## Values of bulk modulus, volume per atom and Young's modulus for a set of crystals that contain sodium

This table lists the bulk modulus, volume per atom and Young's modulus of 12 crystals that contain sodium. All values were calculated with MACE-MPA-0 in MACE 0.3.16.

```
crystal        structure  bulk modulus (GPa)  volume per atom (Å³)  Young's modulus (GPa)
K5NaAu2O2         I4/mmm               21.31                  27.6                   30.3
Na2GeS3           Cmc2_1               27.89                  25.7                   30.0
Na3IO              Pm-3m               34.18                  21.5                   63.0
NaPt2S3             R-3m               40.57                  21.0                   34.5
NaAuO               Cmme               33.89                  19.3                   15.2
Cs2NaLiSiO4           P1               36.87                  18.2                   35.1
KBa2Na3Sn2O8          P1               50.19                  16.8                   75.1
Na2CdSnO4          P-6m2               63.85                  15.4                   60.3
NaScSn2O6           C2/m               58.15                  14.7                   95.4
NaLiLa2Sn4O12         Pm              129.00                  13.1                  183.2
Na2TaNbO6           P4mm              134.16                  12.9                  165.8
NaLaRu2O6           Imm2              165.61                  12.0                  112.9
```

For NaLiLa2Sn4O12 the Young's modulus is 183.2 GPa. No crystal in the table goes above that. For NaAuO it is 15.2 GPa, and none goes below. Now compare Young's modulus and bulk modulus. Crystals with a higher Young's modulus mostly have a higher bulk modulus as well. This is a tendency, not a strict rule. Here is a case that breaks the rule. K5NaAu2O2 has a Young's modulus of 30.3 GPa, NaAuO one of 15.2 GPa. So the Young's modulus is higher for K5NaAu2O2. Its bulk modulus is 21.31 GPa, though, and that is lower than 33.89 GPa for NaAuO. Some of these crystals exist only on paper. Calculations like these do not settle whether they can be made.